Each row holds one of 8 crystals of space group Pm-3m that contain nitrogen. The columns give formation energy and lattice parameter a. The values come from calculations with LDA in VASP.

| crystal | formation energy (eV/atom) | a (Å) |
|---|---|---|
| Y3ZnN | −0.971 | 4.6679 |
| Zr3InN4 | −1.524 | 4.5701 |
| Y3MgN | −0.889 | 4.7739 |
| Sc4C3N | −0.712 | 4.5570 |
| Y3CdN | −1.064 | 4.7214 |
| ThY3N4 | −2.049 | 4.9100 |
| Fe4N | −0.211 | 3.6453 |
| LaSc3N | −0.662 | 4.5433 |

In most pairs of crystals, the one with the larger lattice parameter a has the lower formation energy. The tendency fails for Y3MgN and Zr3InN4. The lattice parameter a is 4.7739 Å for Y3MgN and 4.5701 Å for Zr3InN4. The formation energy is −0.889 eV/atom for Y3MgN and −1.524 eV/atom for Zr3InN4, so that of Y3MgN is higher. Of the crystals in the table, Fe4N has the highest formation energy, at −0.211 eV/atom. The lowest formation energy belongs to ThY3N4, at −2.049 eV/atom.